## Calculated maximum shift of a host atom and outward shift of the neighbours for niobium vacancies

Below are the maximum shift of a host atom and outward shift of the neighbours of 16 niobium vacancies. Each value comes from a PBEsol calculation carried out in VASP.

\begin{tabular}{lrrrr}
\hline
crystal & crystal structure & defect & max. shift of a host atom (Å) & mean outward shift of neighbours (Å) \\
\hline
TaNbC2 & P4/mmm & Nb vacancy, cell of 31 atoms & 0.06 & 0.003 \\
TaNb3N4 & P-6m2 & Nb vacancy (site 2 of 2), cell of 31 atoms & 0.07 & 0.044 \\
TaNbC & P3m1 & Nb vacancy, cell of 26 atoms & 0.08 & 0.076 \\
TaNb3P4 & Cm & Nb vacancy (site 1 of 3), cell of 23 atoms & 0.08 & -0.043 \\
Nb5Se4 & I4/m & Nb vacancy (12-fold site), cell of 26 atoms & 0.08 & -0.011 \\
NbCr2 & cubic Laves & Nb vacancy, cell of 23 atoms & 0.08 & -0.038 \\
Nb2MoN3 & P-6m2 & Nb vacancy, cell of 23 atoms & 0.09 & 0.070 \\
TaNb3AsP3 & Pmm2 & Nb vacancy (next to 4 As and 2 P), cell of 31 atoms & 0.09 & -0.082 \\
Nb3Bi & Pm-3n & Nb vacancy, cell of 31 atoms & 0.11 & 0.004 \\
Nb2AsP & Imm2 & Nb vacancy (next to 2 As and 4 P), −0.75\% biaxial strain in the (001) plane, cell of 35 atoms & 0.11 & -0.036 \\
TiNbAl6 & Cmmm & Nb vacancy, cell of 31 atoms & 0.12 & -0.017 \\
Nb3CN2 & Immm & Nb vacancy (site 1 of 2), cell of 29 atoms & 0.13 & 0.018 \\
BaNbO3 & cubic perovskite & Nb vacancy, cell of 39 atoms & 0.17 & 0.153 \\
TaNb3O8 & Cmmm & Nb vacancy (site 1 of 2), cell of 23 atoms & 0.34 & 0.125 \\
Li2NbSbO6 & R3 & Nb vacancy, cell of 39 atoms & 0.40 & 0.145 \\
NaLiNb2O6 & R3 & Nb vacancy (site 2 of 2), cell of 39 atoms & 0.83 & -0.220 \\
\hline
\end{tabular}

Sorting the crystals by maximum shift of a host atom leaves their outward shift of the neighbours without any recognisable pattern. Of the crystals in the table, the Nb vacancy in BaNbO3 has the largest outward shift of the neighbours, at 0.153 Å, while the Nb vacancy in NaLiNb2O6 has the smallest, at -0.220 Å.